Computed effective electron mass and band gap for crystals of space group Cm

The table below lists the effective electron mass and band gap of 7 crystals of space group Cm, calculated with PBE in CP2K. The mean atomic mass listed in the table is not a result of the calculations but follows directly from the chemical formula. It should be borne in mind that these calculations cannot show whether every crystal considered here can be made. Some are known only as hypothetical structures.

| crystal | mean atomic mass (u) | electron mass (mₑ) | band gap (eV) |
|---|---|---|---|
| Zr2HfTiO8 | 44.73 | 0.986 | 2.8 |
| GeSn5O6 | 63.51 | 0.321 | 0.7 |
| AlGa4P4N | 44.38 | 0.106 | 0.4 |
| ZrSiSn2O8 | 40.39 | 1.116 | 3.1 |
| Sc2Al3GaN6 | 27.05 | 0.327 | 1.4 |
| YAl4GaN6 | 29.22 | 0.288 | 2.7 |
| YAlGa4N6 | 39.90 | 0.213 | 2.0 |

On the whole, the band gap is larger where the effective electron mass is larger. Compared with YAlGa4N6, GeSn5O6 has the larger effective electron mass (0.321 mₑ against 0.213 mₑ) and nevertheless the smaller band gap (0.7 eV against 2.0 eV), contrary to the tendency. Averaged over the 3 crystals that contain oxygen, the effective electron mass is 0.808 mₑ. For the others, the mean is 0.233 mₑ.